Computed mean nearest-neighbour distance, maximum zone-centre phonon frequency without LO shift, density and minimum optical phonon frequency for crystals of space group Cmcm

For 14 crystals of space group Cmcm, the mean nearest-neighbour distance, maximum zone-centre phonon frequency without LO shift, density and minimum optical phonon frequency were computed with PBEsol using VASP, and the results are given in the table.

```
crystal  mean nearest-neighbour distance (Å)  max. phonon at Γ, no LO shift (cm⁻¹)  density (g/cm³)  min. optical phonon at Γ (cm⁻¹)
CaSn                                  3.0619                                   183             4.49                               53
NbB                                   2.1359                                   624             7.68                              231
YbSi                                  2.7168                                   395             7.48                               84
Al2Co                                 2.4754                                   464             4.94                              143
AlSb                                  2.8016                                   254             5.38                               65
SrPd                                  2.9375                                   153             6.14                               82
Ni2W                                  2.5132                                   277            13.90                              129
SrHfO3                                2.1716                                   822             7.76                              -76
InBr                                  2.9885                                   100             5.34                               24
NaMgF3                                2.0494                                   490             3.14                              104
InCl                                  2.8283                                   132             4.53                               24
LiAuTe                                2.8228                                   249             8.08                              -68
SrO2                                  1.8248                                   900             3.86                              101
NaNbO3                                2.0738                                   902             4.62                             -155
```

Of the crystals listed, CaSn has the largest mean nearest-neighbour distance, at 3.0619 Å, and SrO2 has the smallest, at 1.8248 Å. Across the table, the maximum zone-centre phonon frequency without LO shift is usually lower where the mean nearest-neighbour distance is larger. Compared with InCl, CaSn has a larger mean nearest-neighbour distance (3.0619 Å versus 2.8283 Å) but a higher maximum zone-centre phonon frequency without LO shift (183 cm⁻¹ versus 132 cm⁻¹), contrary to the general pattern. Negative entries in the phonon frequency table represent imaginary frequencies. Such frequencies show that the structure is unstable in the form given.